### Calculated elastic constant C12 and density of states near the Fermi level of crystals that contain lithium

The 16 crystals that contain lithium in the table were treated with PBEsol in SIESTA, and their elastic constant C12 and density of states near the Fermi level are given as calculated.

| crystal | structure | C12 (GPa) | DOS within 0.2 eV of the Fermi level (states/eV per atom) |
|---|---|---|---|
| Li2CuSb | Heusler | 62.71 | 0.310 |
| CaLi4CdSn2 | R-3m | 14.14 | 0.245 |
| LiMg2 | P-3m1 | 28.73 | 0.430 |
| LiScSn | half-Heusler | 37.47 | 0.197 |
| Li2F | CdI2 type | 20.11 | 0.135 |
| LiCuSi | P-62m | 87.04 | 0.311 |
| CaLi4CdSi2 | R-3m | 18.72 | 0.189 |
| Li2LaPb | Heusler | 22.15 | 0.384 |
| Li2GaAu | F-43m | 64.03 | 0.292 |
| Li2InPTe | P4/mmm | 63.27 | 0.262 |
| Li3Ge | Fm-3m | 28.40 | 0.321 |
| Li3In | Fm-3m | 22.81 | 0.393 |
| LiGa2Ag | Heusler | 71.83 | 0.288 |
| Li2CdPb | Heusler | 33.11 | 0.317 |
| LiIn3 | Cu3Au type | 30.49 | 0.451 |
| Li6ZnCd | R-3m | 22.79 | 0.434 |

The lowest elastic constant C12, 14.14 GPa, belongs to CaLi4CdSn2, and the highest, 87.04 GPa, to LiCuSi. The density of states near the Fermi level and the elastic constant C12 show no clear relation in this table. The density of states near the Fermi level is 0.311 states/eV per atom for LiCuSi and 0.317 states/eV per atom for Li2CdPb, nearly equal, whereas the elastic constant C12 is clearly different at 87.04 GPa and 33.11 GPa respectively.